### Calculated values of substitution energy and distance to the site's neighbours for tantalum-doped crystals

Using VASP, PBE calculations were carried out for 9 tantalum-doped crystals. The table holds their calculated substitution energy and distance to the site's neighbours.

| crystal | crystal structure | defect | substitution energy (eV) | mean distance to neighbours (Å) |
|---|---|---|---|---|
| Ti | hcp | Ta-doped, cell of 36 atoms | 0.3 | 2.9123 |
| Nb3W | Fm-3m | Ta-doped, cell of 32 atoms | 0.2 | 2.8688 |
| NbTe2 | – | Ta-doped, sheet, cell of 36 atoms | 0.3 | 2.8069 |
| RuTe2 | Pnnm | Ta-doped, cell of 24 atoms | 1.4 | 2.7312 |
| ZrV2 | cubic Laves | Ta-doped, cell of 24 atoms | 0.0 | 2.6980 |
| ZrNbF6 | Fm-3m | Ta-doped, cell of 32 atoms | 3.7 | 2.0478 |
| HfSnO4 | P-4m2 | Ta-doped, cell of 24 atoms | -3.6 | 2.0176 |
| ZrHf3O8 | I-42m | Ta-doped, cell of 48 atoms | 3.7 | 2.0059 |
| Li2TiWO6 | R3 | Ta-doped, cell of 40 atoms | 0.0 | 2.0022 |

Sorting by the distance to the site's neighbours did not bring the substitution energy into any clear order here. The distance to the site's neighbours hardly differed between Ta-doped ZrNbF6 (2.0478 Å) and Ta-doped HfSnO4 (2.0176 Å), while the substitution energy did: 3.7 eV against -3.6 eV.

All defects were treated as neutral. Defect energies were computed for atoms exchanged with the pure elements.